**Density of states near the Fermi level, mean nearest-neighbour distance and density of crystals of space group P4/mmm**

We calculated the density of states near the Fermi level, mean nearest-neighbour distance and density of 9 crystals of space group P4/mmm with r2SCAN, using VASP. The results are shown in the table below. The column with the mean atomic mass is different from the others, because it depends only on the formula and not on any calculation.

| crystal | DOS within 0.2 eV of the Fermi level (states/eV per atom) | mean atomic mass (u) | mean nearest-neighbour distance (Å) | density (g/cm³) |
|---|---|---|---|---|
| Rb2AlTlCl6 | 0.1 | 61 | 2.735 | 3.213 |
| Al2AsN | 0.1 | 36 | 2.357 | 4.390 |
| Cs2AgBiI6 | 0.1 | 134 | 3.235 | 4.875 |
| CrTeO6 | 0.2 | 34 | 1.825 | 4.580 |
| HfGeN2 | 0.3 | 70 | 2.266 | 9.867 |
| LaPt2Sn | 0.4 | 162 | 3.036 | 12.534 |
| Ni3PtGe4 | 0.5 | 83 | 2.573 | 10.175 |
| Nb5Co4W | 1.0 | 88 | 2.661 | 10.059 |
| Cr2FeRuN | 1.1 | 55 | 2.022 | 8.638 |

Comparing any two crystals in the table, the one with the higher mean atomic mass will usually have the larger mean nearest-neighbour distance too. This is a general pattern rather than a rule without exceptions. Ni3PtGe4 does not follow this pattern. Its mean atomic mass of 83 u is higher than the 61 u of Rb2AlTlCl6, yet its mean nearest-neighbour distance, 2.573 Å, is smaller than that of Rb2AlTlCl6 (2.735 Å).